Formation energy and volume per atom in crystals that contain germanium from calculations

I calculated the formation energy and volume per atom of 12 crystals that contain germanium with PBEsol. The program used was VASP. The results are collected in the table.

```
crystal	formation energy (eV/atom)	volume per atom (Å³)
ZnGeH6 (R-3)	0.2804	10.20
Hg2Ge (antifluorite)	0.1588	23.77
SiGe3 (P-3m1)	0.0152	21.97
SiGe2 (C2/m)	0.0084	21.74
In2GeTe2S2 (Imm2)	-0.2086	25.24
VWSi3Ge (P4mm)	-0.3833	13.36
Co3PtSiGe3 (Pm)	-0.4269	13.24
V10Si3Ge3 (P-62m)	-0.4794	13.27
Ni2PtIrSi2Ge2 (Pm)	-0.5053	13.85
La2Sc2SiGe (I4mm)	-0.6875	24.56
Mg2ZnGeS4 (P4mm)	-0.9259	17.44
LaPt2SiGe (Pmm2)	-1.0788	18.45
```

The highest formation energy in the table belongs to ZnGeH6 (0.2804 eV/atom). The lowest formation energy belongs to LaPt2SiGe (-1.0788 eV/atom). The volume per atom does not show a clear connection to the formation energy here. The mean formation energy differs between two groups. It is -0.6703 eV/atom for the 3 crystals that contain platinum. It is -0.2469 eV/atom for the others.